### Minimum optical phonon frequency, mean nearest-neighbour distance and maximum zone-centre phonon frequency without LO shift in a set of crystals that contain ruthenium

The table below lists the minimum optical phonon frequency, mean nearest-neighbour distance and maximum zone-centre phonon frequency without LO shift of 15 crystals that contain ruthenium, as calculated with PET-OMat-S in UPET 0.3.1.

| crystal | structure | min. optical phonon at Γ (cm⁻¹) | mean nearest-neighbour distance (Å) | max. phonon at Γ, no LO shift (cm⁻¹) |
|---|---|---|---|---|
| CuRu7 | P4/mmm | -210.6 | 2.621 | 235.50 |
| AlRuBi2O6 | P4/mmm | -187.5 | 2.069 | 666.82 |
| Co5Ru3Si2Ge2 | Pmm2 | -119.5 | 2.381 | 418.39 |
| Ru2B3C | Pmn2_1 | -117.9 | 1.876 | 881.47 |
| HfVRuN3 | I4mm | -63.2 | 2.053 | 672.88 |
| Mn3PtRu2Sb3 | P3m1 | 27.9 | 2.619 | 200.81 |
| TiRu | P4/nmm | 74.9 | 2.551 | 281.69 |
| NbAlAgRu | I-4m2 | 81.9 | 2.714 | 278.04 |
| MnCo2RuPb2 | P-3m1 | 89.5 | 2.670 | 186.52 |
| Al3NiCuRu | Amm2 | 99.0 | 2.536 | 364.77 |
| Al2CoRu | P2_1 | 100.9 | 2.429 | 404.17 |
| Cr3Ru3P2 | Pm | 102.3 | 2.350 | 426.47 |
| Ti2NbAlRu4 | R-3m | 151.4 | 2.630 | 299.13 |
| MnCo2RuGe2 | P-3m1 | 152.9 | 2.477 | 258.23 |
| ScNi2RuO6 | R3 | 162.8 | 1.994 | 691.03 |

In general, a higher maximum zone-centre phonon frequency without LO shift goes together with a smaller mean nearest-neighbour distance. An exception is NbAlAgRu. Its maximum zone-centre phonon frequency without LO shift of 278.04 cm⁻¹ exceeds the 200.81 cm⁻¹ of Mn3PtRu2Sb3, but its mean nearest-neighbour distance, 2.714 Å, is larger than that of Mn3PtRu2Sb3, 2.619 Å. Of the crystals listed, NbAlAgRu has the largest mean nearest-neighbour distance, 2.714 Å, and Ru2B3C the smallest, 1.876 Å.

A negative number in this phonon table stands for an imaginary frequency. It indicates that the crystal is not stable in the structure considered.